## Films that contain silicon compared by ionisation energy, electron affinity and minimum direct gap

The table lists the ionisation energy, electron affinity and minimum direct gap of 13 films that contain silicon, all calculated with r2SCAN in GPAW. The atoms sit where a prior PBE relaxation put them.

\begin{tabular}{lrrrrr}
\hline
crystal & crystal structure & film & ionisation energy (eV) & electron affinity (eV) & minimum direct gap (eV) \\
\hline
CaAl2Si2(11-20) & P-3m1 & 8.3 Å & 4.07 & 3.5 & 1.058 \\
SiGe5(010) & Imm2 & 18.2 Å, H-capped & 4.52 & 3.8 & 1.115 \\
Cd2Si2BiAs3(11-20) & – & 8 Å, Bi at the surface & 4.60 & 4.2 & 0.567 \\
SiGeSn2(110) & C2/m & 18.3 Å, H-capped & 4.67 & 4.2 & 0.595 \\
LiAgSi4N6(110) & – & 9 Å, Ag at the surface & 4.75 & 2.5 & 3.132 \\
SiGe3Sn2(010) & Cm & 8.5 Å, H-capped & 4.77 & 3.5 & 1.465 \\
HfSiSe(100) & P4/nmm & 7.1 Å & 5.03 & 4.7 & 0.357 \\
SiGeSn(010) & Cm & 4.2 Å, H-capped & 5.16 & 3.0 & 2.218 \\
SiGe3(11-20) & P3m1 & 6.0 Å, H-capped & 5.21 & 3.0 & 2.519 \\
Si2Sn(11-20) & P-3m1 & 4.1 Å, H-capped & 5.25 & 3.0 & 2.225 \\
LiSi2N3(110) & – & 9 Å, Li at the surface & 5.74 & 1.6 & 4.407 \\
SiSe2(110) & I-42d & 10.6 Å & 6.46 & 4.2 & 2.249 \\
SiO2(100) & – & 8 Å, O at the surface & 9.10 & 3.7 & 5.440 \\
\hline
\end{tabular}

- SiO2(100) has the highest ionisation energy in the table, 9.10 eV, while CaAl2Si2(11-20) has the lowest, 4.07 eV.
- As the minimum direct gap goes up, the ionisation energy mostly goes up with it.
- SiGe5(010) breaks this: its minimum direct gap is larger than that of HfSiSe(100), 1.115 eV against 0.357 eV, yet its ionisation energy is lower, 4.52 eV against 5.03 eV.